VASP was used with PBE to calculate formation energy, net spin moment per atom and volume per atom. The calculations cover 9 crystals of space group I4_1/a. The table below gives the results. The column for mean atomic mass does not come from the calculations. It is derived from the formula of each crystal.

| crystal | formation energy (eV/atom) | net moment per atom (μB) | volume per atom (Å³) | mean atomic mass (u) |
|---|---|---|---|---|
| Co4SnP8 | -0.102 | 0.00 | 15.37 | 46 |
| Ni4SiAs8 | -0.056 | 0.00 | 17.11 | 66 |
| Co4SiP8 | -0.243 | 0.00 | 14.16 | 39 |
| Co4GeP8 | -0.201 | 0.00 | 14.59 | 43 |
| Mn4GaP8 | -0.153 | 0.05 | 14.81 | 41 |
| KCoO4 | -0.717 | 0.33 | 16.96 | 27 |
| Mn4SiP8 | -0.141 | 0.34 | 15.38 | 38 |
| Y5Mn2Fe8 | -0.022 | 0.97 | 15.91 | 67 |
| YMn2O4 | -2.339 | 1.00 | 11.40 | 38 |

In this table, a higher mean atomic mass tends to go with a higher formation energy. The tendency has exceptions. Co4GeP8 and Mn4SiP8 are an example of an exception. Although the mean atomic mass of Co4GeP8 is higher, at 43 u against 38 u, its formation energy is lower, at -0.201 eV/atom against -0.141 eV/atom.

Going down the group in the series Co4SiP8 -0.243 eV/atom, Co4GeP8 -0.201 eV/atom, Co4SnP8 -0.102 eV/atom, the formation energy increases at every step. For Y5Mn2Fe8, the formation energy is -0.022 eV/atom. No other crystal in the table reaches this value. At the other end, YMn2O4 has the lowest formation energy, -2.339 eV/atom.